We look at 15 cobalt-doped crystals. The table gives their maximum atomic spin moment and density of states near the Fermi level. The values were calculated in VASP with PBE.

| crystal | crystal structure | defect | max. spin moment of an atom (μB) | DOS within 0.4 eV of the Fermi level (states/eV per atom) |
|---|---|---|---|---|
| AlNiAg | I4mm | Co-doped, cell of 27 atoms | 0.61 | 0.433 |
| Sr3CrN3 | P6_3/m | Co-doped, cell of 28 atoms | 0.62 | 0.349 |
| AlCu2Ag | Cmmm | Co-doped, cell of 32 atoms | 0.77 | 0.341 |
| Cu | fcc | Co-doped, cell of 27 atoms | 0.93 | 0.402 |
| FeNiB2 | Amm2 | Co-doped, cell of 24 atoms | 1.08 | 0.456 |
| Li3Al2Pd3 | Pmm2 | Co-doped, cell of 32 atoms | 1.26 | 0.464 |
| VMoN2 | P6_3/mmc | Co-doped, cell of 32 atoms | 1.79 | 0.426 |
| MnB2 | P6/mmm | Co-doped, cell of 24 atoms | 1.92 | 0.427 |
| HfFe2 | cubic Laves | Co-doped, cell of 24 atoms | 1.92 | 0.839 |
| TiTaO4 | I4_1md | Co-doped, cell of 36 atoms | 1.95 | 0.411 |
| Pt | fcc | Co-doped, cell of 27 atoms | 2.16 | 1.496 |
| MnIr | P4/mmm | Co-doped, cell of 32 atoms | 2.44 | 1.079 |
| KMn2As2 | I4/mmm | Co-doped, cell of 25 atoms | 3.17 | 0.562 |
| FePd3 | Cu3Au type | Co-doped, cell of 32 atoms | 3.29 | 1.079 |
| MnPd | CsCl type | Co-doped, cell of 32 atoms | 3.91 | 0.691 |

The density of states near the Fermi level ranges from 0.341 states/eV per atom for Co-doped AlCu2Ag to 1.496 states/eV per atom for Co-doped Pt. Crystals with a higher density of states near the Fermi level mostly have a larger maximum atomic spin moment as well. Not every pair follows the trend. Take Co-doped FeNiB2 and Co-doped TiTaO4, with a density of states near the Fermi level of 0.456 states/eV per atom and 0.411 states/eV per atom. The maximum atomic spin moment values are 1.08 μB and 1.95 μB. So the maximum atomic spin moment of Co-doped FeNiB2 is smaller, against the trend.